Density and volume per atom for a set of crystals that contain silver

For 9 crystals that contain silver, the density and volume per atom were calculated with r2SCAN, using VASP. The values are collected below. The column for mean atomic mass is taken from the formula alone.

<table>
<tr><th>crystal</th><th>mean atomic mass (u)</th><th>density (g/cm³)</th><th>volume per atom (Å³)</th></tr>
<tr><td>Ag2AuBi (P-6m2)</td><td>155.42</td><td>12.1</td><td>21.4</td></tr>
<tr><td>Ag2AuBi (F-43m)</td><td>155.42</td><td>12.4</td><td>20.7</td></tr>
<tr><td>CsAg2I2Br (Cmcm)</td><td>113.73</td><td>4.7</td><td>39.8</td></tr>
<tr><td>InAg (Imma)</td><td>111.34</td><td>8.8</td><td>21.0</td></tr>
<tr><td>KIn6Ag4 (P-6m2)</td><td>105.41</td><td>7.3</td><td>23.9</td></tr>
<tr><td>In2NiAg (P3m1)</td><td>99.05</td><td>8.6</td><td>19.2</td></tr>
<tr><td>Y3ZnAg2 (P-3m1)</td><td>91.31</td><td>6.5</td><td>23.5</td></tr>
<tr><td>ZnCuAgSnSe4 (I-4)</td><td>83.92</td><td>5.6</td><td>24.7</td></tr>
<tr><td>Ta2Al5Ag (P4/mmm)</td><td>75.58</td><td>7.7</td><td>16.2</td></tr>
</table>

In most cases a crystal whose volume per atom is larger than another's has a density that is lower. Ag2AuBi (P-6m2) and Ta2Al5Ag go the other way. Although the volume per atom of Ag2AuBi (P-6m2) is larger (21.4 Å³ versus 16.2 Å³), its density of 12.1 g/cm³ is higher than the 7.7 g/cm³ found for Ta2Al5Ag. Although Ag2AuBi (P-6m2) has more volume per atom than Ta2Al5Ag, it is the denser crystal. Its atoms weigh 155.42 u on average, while those of Ta2Al5Ag weigh 75.58 u. With density equal to mean atomic mass divided by volume per atom, that accounts for the result. Compare Ag2AuBi (F-43m) and InAg. Their volumes per atom nearly match (20.7 Å³ against 21.0 Å³), while their densities are clearly apart (12.4 g/cm³ against 8.8 g/cm³). Of the crystals in the table, CsAg2I2Br has the largest volume per atom, 39.8 Å³, and Ta2Al5Ag the smallest, 16.2 Å³.